### Calculated density of states near the Fermi level, maximum atomic spin moment and degree of spin polarisation near the Fermi level of crystals of space group R3m

For 6 crystals of space group R3m, the density of states near the Fermi level, maximum atomic spin moment and degree of spin polarisation near the Fermi level given here were calculated with r2SCAN+rVV10, using VASP 6.6.1. All structures used here were previously relaxed with PBEsol.

```
crystal	DOS within 0.2 eV of the Fermi level (states/eV per atom)	max. spin moment of an atom (μB)	degree of spin polarisation (%)
CoNi2Ru	1.131	2.04	14.8
Co3PtRh	0.861	2.05	55.9
FeCoNi2	0.910	3.07	69.2
ZnFeTe2	0.441	3.35	63.8
InFeO3	0.444	3.35	39.6
BiFeO3	0.343	3.88	40.3
```

Taken as a whole, the data suggest that a larger maximum atomic spin moment is usually accompanied by a lower density of states near the Fermi level. FeCoNi2 and Co3PtRh illustrate that the relation is not strict: FeCoNi2 has the larger maximum atomic spin moment of the two (3.07 μB against 2.05 μB), yet the higher density of states near the Fermi level (0.910 states/eV per atom against 0.861 states/eV per atom). The 3 crystals that contain cobalt have a mean density of states near the Fermi level of 0.967 states/eV per atom, against 0.409 states/eV per atom for the remaining entries. Of all entries, the density of states near the Fermi level is highest for CoNi2Ru and lowest for BiFeO3, the values being 1.131 states/eV per atom and 0.343 states/eV per atom respectively.